**Selenium-doped crystals that contain sulfur, calculated distance to the site's neighbours and gap between filled and empty levels**

The following distance to the site's neighbours and gap between filled and empty levels values were obtained from VASP 6.6.1 calculations with PBE. The set comprised 12 selenium-doped crystals that contain sulfur.

| crystal | crystal structure | defect | mean distance to neighbours (Å) | gap between filled and empty levels (eV) |
|---|---|---|---|---|
| V2SiS2N2 | P-6m2 | Se-doped, −2.4% biaxial strain in the (0001) plane, cell of 28 atoms | 2.127 | 0.00 |
| Ba2SnS4 | P2_1/c | Se-doped, cell of 28 atoms | 2.562 | 1.90 |
| ZnHgS2 | P3m1 | Se-doped, cell of 36 atoms | 2.597 | 0.10 |
| MgCd3S4 | P-43m | Se-doped, cell of 32 atoms | 2.638 | 1.51 |
| CdS | zinc blende | Se-doped, cell of 32 atoms | 2.662 | 0.99 |
| HfAg4S4 | I-42m | Se-doped, cell of 36 atoms | 2.668 | 1.02 |
| AgBiS | Pnma | Se-doped, cell of 24 atoms | 2.671 | 0.00 |
| SnS2 | Fd-3m | Se-doped, cell of 24 atoms | 2.719 | 1.05 |
| ZrSiS | P4/nmm | Se-doped, cell of 24 atoms | 2.761 | 0.00 |
| CaS | zinc blende | Se-doped, cell of 32 atoms | 2.837 | 3.42 |
| La2Sb2TeS | P4/nmm | Se-doped, cell of 24 atoms | 3.071 | 0.03 |
| Pb2TeS | R-3m | Se-doped, −1.5% biaxial strain in the (0001) plane, cell of 28 atoms | 3.092 | 0.36 |

Se-doped Pb2TeS came out with the largest distance to the site's neighbours, 3.092 Å. At the other end, Se-doped V2SiS2N2 gave 2.127 Å. The distance to the site's neighbours and the gap between filled and empty levels appeared unrelated for this set. The distance to the site's neighbours of Se-doped MgCd3S4 (2.638 Å) was close to that of Se-doped AgBiS (2.671 Å), while the gap between filled and empty levels differed markedly, at 1.51 eV and 0.00 eV.